Calculated minimum direct gap, maximum zone-centre phonon frequency without LO shift, formation energy and volume per atom of crystals that contain tin

Below are 13 crystals that contain tin with their minimum direct gap, maximum zone-centre phonon frequency without LO shift, formation energy and volume per atom. I computed every value in VASP 6.6.1 at the PBEsol level.

\begin{tabular}{lrrrrr}
\hline
crystal & structure & minimum direct gap (eV) & max. phonon at Γ, no LO shift (cm⁻¹) & formation energy (eV/atom) & volume per atom (Å³) \\
\hline
SnC7 & P-43m & 1.37 & 1162.52 & 1.300 & 8.0 \\
Si3SnO8 & C2/m & 3.32 & 869.68 & -2.468 & 8.8 \\
ZrHfSn2O6 & Fm-3m & 1.69 & 857.99 & -2.471 & 13.9 \\
Si3SnC4 & Pmm2 & 1.20 & 841.89 & 0.050 & 11.6 \\
Si3SnC4 & Cm & 2.24 & 827.52 & 0.090 & 11.6 \\
HfSnO4 & P-42\_1m & 2.55 & 770.17 & -2.674 & 12.3 \\
NbInSn2O6 & P4/mmm & 1.33 & 758.01 & -1.708 & 13.6 \\
OsSnO & Pmn2\_1 & 0.24 & 566.50 & -0.184 & 15.5 \\
SiSn & P-6m2 & 0.18 & 437.18 & 0.132 & 26.9 \\
Si3Ge4Sn & P-43m & 0.22 & 384.90 & 0.054 & 22.9 \\
Si2Ge3Sn & I-4m2 & 0.15 & 380.88 & 0.057 & 23.4 \\
OsSnSe & Pmn2\_1 & 0.87 & 277.61 & -0.114 & 19.4 \\
Cs2SnI4Br2 & Imm2 & 0.21 & 186.07 & -1.217 & 40.9 \\
\hline
\end{tabular}

The maximum zone-centre phonon frequency without LO shift is highest for SnC7, at 1162.52 cm⁻¹, and lowest for Cs2SnI4Br2, at 186.07 cm⁻¹. The maximum zone-centre phonon frequency without LO shift and the volume per atom tend to run against each other: where the maximum zone-centre phonon frequency without LO shift is higher, the volume per atom is mostly smaller. Compare SiSn with OsSnSe. With 437.18 cm⁻¹ against 277.61 cm⁻¹, SiSn has a higher maximum zone-centre phonon frequency without LO shift, yet its volume per atom of 26.9 Å³ is larger than the 19.4 Å³ of OsSnSe. For the 3 crystals that contain carbon, the maximum zone-centre phonon frequency without LO shift averages 943.98 cm⁻¹, against 548.90 cm⁻¹ for the remaining ones.